**Crystals that contain nitrogen: calculated transverse speed of sound, longitudinal speed of sound, Young's modulus and Poisson's ratio**

The transverse speed of sound, longitudinal speed of sound, Young's modulus and Poisson's ratio given below for 12 crystals that contain nitrogen were obtained from MACE-MPA-0 calculations performed with MACE.

| crystal | structure | transverse speed of sound (km/s) | longitudinal speed of sound (km/s) | Young's modulus (GPa) | Poisson's ratio |
|---|---|---|---|---|---|
| Co2BrN | P3m1 | 2.066 | 3.812 | 71 | 0.2922 |
| Ta3Nb4VC5N3 | Cm | 3.021 | 6.471 | 245 | 0.3607 |
| Ti2Mo2CN | Pm | 3.474 | 6.888 | 227 | 0.3295 |
| SrCaZnN2 | Cmcm | 2.940 | 5.381 | 91 | 0.2873 |
| Ti2V2CN | Pm | 4.367 | 8.391 | 263 | 0.3143 |
| HfTi2CN2 | P-3m1 | 4.629 | 7.750 | 433 | 0.2228 |
| HfTaNbN3 | Cm | 3.655 | 6.612 | 423 | 0.2800 |
| Sc3Al2GaN6 | Cm | 3.805 | 7.549 | 145 | 0.3298 |
| LaN | rock salt | 3.007 | 5.500 | 159 | 0.2867 |
| Al2Ga4SbPN4 | Cm | 2.524 | 4.700 | 76 | 0.2974 |
| Y2PN | P4/mmm | 3.879 | 6.525 | 179 | 0.2267 |
| TiCrSiN | R3m | 3.580 | 6.683 | 172 | 0.2987 |

The values of transverse speed of sound span the interval between 2.066 km/s, for Co2BrN, and 4.629 km/s, for HfTi2CN2. The longitudinal speed of sound and the transverse speed of sound are positively correlated in this set, in that a higher longitudinal speed of sound usually goes together with a higher transverse speed of sound. A comparison of Ti2Mo2CN and Y2PN runs against this tendency. Ti2Mo2CN has the higher longitudinal speed of sound of the two (6.888 km/s against 6.525 km/s), while its transverse speed of sound (3.474 km/s) is lower than that of Y2PN (3.879 km/s). A mean transverse speed of sound of 4.013 km/s is found for the 4 crystals that contain titanium, and a mean of 3.112 km/s for all others.